Crystals of space group P4/nmm that contain tellurium: density, lattice parameter a and formation energy

Calculations with PBEsol in VASP supply the density, lattice parameter a and formation energy of 6 crystals of space group P4/nmm that contain tellurium, and these values make up the table below. The column of mean atomic masses is derived from the formulas and not from the calculations. Calculations such as these cannot tell us whether every crystal listed can actually be made, and some are known only on paper.

```
crystal   density (g/cm³)  mean atomic mass (u)  a (Å)  formation energy (eV/atom)
SnPbTeSe             7.45                   133   4.37                       -0.41
NaCuTe               5.38                    71   4.32                       -0.46
LaSbTe               7.15                   129   4.36                       -1.29
BaAuTeF              8.56                   120   4.53                       -1.90
BaCuTeF              6.55                    87   4.36                       -1.95
BaAgTeF              6.83                    98   4.49                       -2.00
```

Of the crystals in the table, BaAuTeF has the largest lattice parameter a, at 4.53 Å, and NaCuTe the smallest, at 4.32 Å. On the whole, crystals with a higher density also have a larger lattice parameter a.

Consider, as a counterexample, SnPbTeSe and BaAgTeF. The density is 7.45 g/cm³ for SnPbTeSe and 6.83 g/cm³ for BaAgTeF, whereas the lattice parameter a is 4.37 Å and 4.49 Å, so the lattice parameter a of SnPbTeSe is smaller despite its higher density. Averaged over the 3 crystals that contain fluorine, the lattice parameter a is 4.46 Å. For the remaining crystals the mean is 4.35 Å. The lattice parameter a increases steadily along BaCuTeF 4.36 Å, BaAgTeF 4.49 Å, BaAuTeF 4.53 Å, where one element is replaced by the next one down its group.